# Surface energy and band gap of films with (010) faces that contain sulfur

Below are 6 films with (010) faces that contain sulfur. For each one the table gives the surface energy and band gap, as calculated with PBEsol in GPAW 26.7.0 with local orbitals.

```
crystal          crystal structure    film  surface energy (J/m²)  band gap (eV)
LiGaS2(010)                 Pna2_1   7.9 Å                    0.6            2.9
Cu2GeS3(010)                    Cc   5.6 Å                    0.6            0.0
CuBiS2(010)                   Pnma   9.7 Å                    0.5            0.5
Zn2Cd3S5(010)                   Cm   7.9 Å                    0.5            1.9
Pb6Te3Se2S(010)               C2/m  13.2 Å                    0.4            0.7
Pb3SeS2(010)                  Immm   6.0 Å                    0.2            1.4
```

The table spans band gap values from 0.0 eV for Cu2GeS3(010) up to 2.9 eV for LiGaS2(010). In this table, band gap and surface energy show no clear relation to each other.